# Computed minimum direct gaps for crystals that contain indium

The table below collects the minimum direct gaps for 6 crystals that contain indium, computed with DD-RSH-CAM in the unnamed plane-wave code. Before any of these calculations, the crystal structures had been relaxed with r2SCAN, which is another method. Unlike the other columns, the mean atomic mass follows from the formula alone.

```
crystal  structure  mean atomic mass (u)  minimum direct gap (eV)
NbInO4        C2/m                    45                     6.82
ScIn3O6         R3                    49                     4.92
AlIn3O6         R3                    47                     4.75
YIn3O6          R3                    53                     4.74
GaIn3O6         R3                    51                     4.22
InSe          Pnnm                    97                     1.97
```

Nothing in the table has a minimum direct gap above that of NbInO4, 6.82 eV, or below that of InSe, 1.97 eV. On the whole, mean atomic mass and minimum direct gap pull in opposite directions, in the sense that crystals whose mean atomic mass is higher mostly have a smaller minimum direct gap. Take ScIn3O6 and AlIn3O6, though. The mean atomic mass of ScIn3O6 is higher, 49 u to 47 u, but its minimum direct gap, at 4.92 eV, is larger than the 4.75 eV of AlIn3O6.